# Young's modulus and elastic constant C33 in crystals of space group P3m1

We calculated the Young's modulus and elastic constant C33 of 15 crystals of space group P3m1. The method was PET-OMAD-S. The program was UPET 0.3.1. The results are collected in the table below.

| crystal | Young's modulus (GPa) | C33 (GPa) |
|---|---|---|
| Mg3CdTeS3 | 40.72 | 75 |
| Zn2Cd4Te3Se3 | 43.63 | 87 |
| Zn2Cd4Se3S3 | 50.44 | 106 |
| Si2SnPb | 65.85 | 105 |
| CaMg2BiP | 69.52 | 70 |
| Ga2SbP | 80.48 | 136 |
| Al6AsPN4 | 102.80 | 235 |
| Ga3In2AsN6 | 122.38 | 251 |
| Si3Ge2SnC2 | 143.11 | 239 |
| GaIn2N3 | 155.89 | 280 |
| ZrHfCN | 198.30 | 604 |
| ZrTa2MoC2 | 206.97 | 372 |
| Al2InN3 | 214.21 | 371 |
| Ti8VAlC3N3 | 233.82 | 314 |
| Hf2VCN2 | 390.56 | 413 |

There is a tendency in the table. Crystals with a higher elastic constant C33 generally show a higher Young's modulus. It holds for most crystals, but not necessarily for all. Not every crystal follows this trend. Compare ZrHfCN with Ti8VAlC3N3. ZrHfCN has the higher elastic constant C33 of the two, 604 GPa against 314 GPa. Yet its Young's modulus is lower, 198.30 GPa against 233.82 GPa. The same kind of exception appears with Zn2Cd4Te3Se3 and CaMg2BiP. With 87 GPa, Zn2Cd4Te3Se3 has the higher elastic constant C33 of the two, since CaMg2BiP has 70 GPa. Its Young's modulus, however, is lower. It is 43.63 GPa for Zn2Cd4Te3Se3 and 69.52 GPa for CaMg2BiP. The elastic constant C33 is highest for ZrHfCN. Its value is 604 GPa. The elastic constant C33 is lowest for CaMg2BiP. Its value is 70 GPa. Let us compare averages. The 5 crystals that contain carbon have a mean elastic constant C33 of 388 GPa. The rest have a mean elastic constant C33 of 172 GPa. Not every crystal here has been made. Some exist only on paper, and calculations of this kind cannot tell us which ones can be.